Calculations with PBE in VASP yielded the band gap and mean nearest-neighbour distance of 14 crystals that contain lutetium, which are listed below. As is common for PBE, the calculated band gaps are expected to fall below the measured values.

| crystal | structure | band gap (eV) | mean nearest-neighbour distance (Å) |
|---|---|---|---|
| LuTe | NiAs type | 0.000 | 3.0411 |
| Lu2SiO5 | P2_1/c | 4.560 | 1.8478 |
| Lu2Mg9Sc | P-3m1 | 0.000 | 3.2124 |
| LuHO2 | Pmn2_1 | 4.344 | 1.4713 |
| Lu3ZrS4 | Pm-3m | 0.000 | 2.6762 |
| Lu2Ni3Si5 | Ibam | 0.000 | 2.3853 |
| Lu2Hf2O7 | Fd-3m | 2.694 | 2.1153 |
| LuInO3 | P6_3/mmc | 1.909 | 2.1522 |
| LuSc3AlN5 | R3m | 0.214 | 2.2297 |
| LuInSn | Imma | 0.000 | 3.1317 |
| Lu4Ti3O12 | R-3 | 2.655 | 2.0063 |
| LuScAlGaO6 | R3 | 4.271 | 1.9655 |
| LuIn2N3 | Immm | 0.227 | 2.3474 |
| CsRbLu2Se4 | P-1 | 1.964 | 3.0101 |

The mean nearest-neighbour distance ranges from 1.4713 Å for LuHO2 to 3.2124 Å for Lu2Mg9Sc. As a rule, though not without exceptions, crystals whose band gap is larger have a smaller mean nearest-neighbour distance. Not all crystals follow this pattern. The band gap is larger for CsRbLu2Se4 (1.964 eV) than for LuSc3AlN5 (0.214 eV), whereas the mean nearest-neighbour distance of CsRbLu2Se4 (3.0101 Å) is larger than that of LuSc3AlN5 (2.2297 Å).